The table below lists the minimum optical phonon frequency and formation energy of 9 crystals that contain palladium, calculated with PBE in VASP 6.6.1.

```
crystal            min. optical phonon at Γ (cm⁻¹)  formation energy (eV/atom)
Ag3Pd (Cmmm)                                  73.1                     -0.0463
HgPd (P4/mmm)                                110.5                     -0.1543
Ag2PdO2 (Immm)                                30.6                     -0.2175
InAuPdPt (Pmm2)                               72.4                     -0.3099
PdTe2 (CdI2 type)                             70.1                     -0.3280
HgPdO2 (Pmna)                                -93.1                     -0.3701
TiPdSi2 (Pmc2_1)                              85.8                     -0.4876
CdPdO2 (Pmna)                                -44.5                     -0.7335
Li2PdO2 (Immm)                               209.8                     -1.3927
```

The highest formation energy in the table belongs to Ag3Pd (-0.0463 eV/atom), whereas the lowest formation energy is found for Li2PdO2 (-1.3927 eV/atom). Knowledge of the minimum optical phonon frequency of a crystal in this table gives little indication of its formation energy. For the rest of the table the mean formation energy is -0.2652 eV/atom, whereas for the 4 crystals that contain oxygen it is -0.6784 eV/atom. In the phonon table above, a negative frequency denotes an imaginary mode, which indicates that the structure is not stable in this form.